Calculated density and volume per atom: crystals of space group C2/m

Calculated density and volume per atom of 13 crystals of space group C2/m are given below. Method: PBE. Program: VASP 6.6.1.

| crystal | density (g/cm³) | volume per atom (Å³) |
|---|---|---|
| Be3Te2S | 4.19 | 20.76 |
| K | 0.86 | 75.29 |
| Nb2C3 | 7.11 | 10.36 |
| NbSnSe4 | 5.18 | 28.20 |
| Au | 18.19 | 17.98 |
| Rb | 1.49 | 95.31 |
| Ba | 3.52 | 64.78 |
| TaCl3F | 3.61 | 28.18 |
| MnB6 | 3.83 | 7.43 |
| RbGeN | 3.29 | 28.91 |
| MgZn2O3 | 5.37 | 10.46 |
| Mn | 8.52 | 10.71 |
| Sb2Se5 | 5.60 | 27.06 |

The highest density belongs to Au, at 18.19 g/cm³. The lowest belongs to K, at 0.86 g/cm³. As a tendency, volume per atom is smaller in crystals whose density is higher.

Against the tendency: density 18.19 g/cm³ for Au and 3.83 g/cm³ for MnB6, volume per atom 17.98 Å³ and 7.43 Å³. The volume per atom of Au is thus larger despite its higher density. Mean atomic mass: 197.0 u for Au, 17.1 u for MnB6. This explains why Au is denser than MnB6 even though its volume per atom is larger, because density equals mean atomic mass over volume per atom.